Results for lead vacancies: outward shift of the neighbours and defect formation energy

Using UPET at the PET-OMat-S level, the outward shift of the neighbours and defect formation energy were computed for 19 lead vacancies, and the table below reports them.

| crystal | crystal structure | defect | mean outward shift of neighbours (Å) | defect formation energy (eV) |
|---|---|---|---|---|
| Ti2SnPb3O9 | Pm | Pb vacancy (site 3 of 3), cell of 29 atoms | 0.218 | 3.836 |
| Sn2Pb3Se2S3 | R3m | Pb vacancy (site 2 of 3), cell of 29 atoms | 0.180 | 1.225 |
| SnPb2Se3 | P-3m1 | Pb vacancy, cell of 23 atoms | 0.178 | 1.353 |
| Pb5SeS4 | C2/m | Pb vacancy (next to 5 S and 1 Se), cell of 29 atoms | 0.159 | 1.865 |
| Pb7Se2S5 | C2/m | Pb vacancy (site 2 of 4), cell of 27 atoms | 0.155 | 1.900 |
| Pb3SeS2 | I4/mmm | Pb vacancy (next to 5 S and 1 Se), cell of 29 atoms | 0.147 | 1.849 |
| Pb2SeS | R-3m | Pb vacancy, cell of 27 atoms | 0.144 | 1.855 |
| HfPbO3 | Pbam | Pb vacancy (8-fold site), cell of 39 atoms | 0.143 | 3.756 |
| CdPbTeSe | R3m | Pb vacancy, cell of 27 atoms | 0.136 | 1.542 |
| KPb2 | cubic Laves | Pb vacancy, cell of 23 atoms | 0.109 | 0.159 |
| SrCa6Pb | P4/mmm | Pb vacancy, cell of 31 atoms | 0.088 | 2.326 |
| Ni3Pb2S2 | R-3m | Pb vacancy (6-fold site), cell of 27 atoms | 0.072 | 1.219 |
| CaNi4Si2Pb | P-6m2 | Pb vacancy, cell of 31 atoms | 0.051 | 1.573 |
| ZrTiPb2O6 | P4mm | Pb vacancy (site 2 of 2), cell of 29 atoms | 0.048 | 4.510 |
| PbGeO3 | R3c | Pb vacancy, cell of 29 atoms | 0.037 | 3.511 |
| GePb3C2 | P3m1 | Pb vacancy (next to 1 C), cell of 23 atoms | 0.033 | -0.494 |
| GePbC2 | P-4m2 | Pb vacancy, cell of 31 atoms | 0.033 | 3.732 |
| Au2PbP2 | Cmcm | Pb vacancy, cell of 29 atoms | 0.003 | 0.266 |
| TiPbSb2 | R3m | Pb vacancy, cell of 27 atoms | -0.398 | 0.813 |

The values for outward shift of the neighbours and defect formation energy appear unrelated in this table. If the crystals that contain oxygen are taken separately, their 4 values of defect formation energy average 3.903 eV, whereas the others average 1.412 eV. Among all entries, the Pb vacancy in ZrTiPb2O6 shows the highest defect formation energy and the Pb vacancy in GePb3C2 the lowest defect formation energy, with values of 4.510 eV and -0.494 eV respectively.

All defects are treated as neutral, with energies given for atoms exchanged with the pure elements.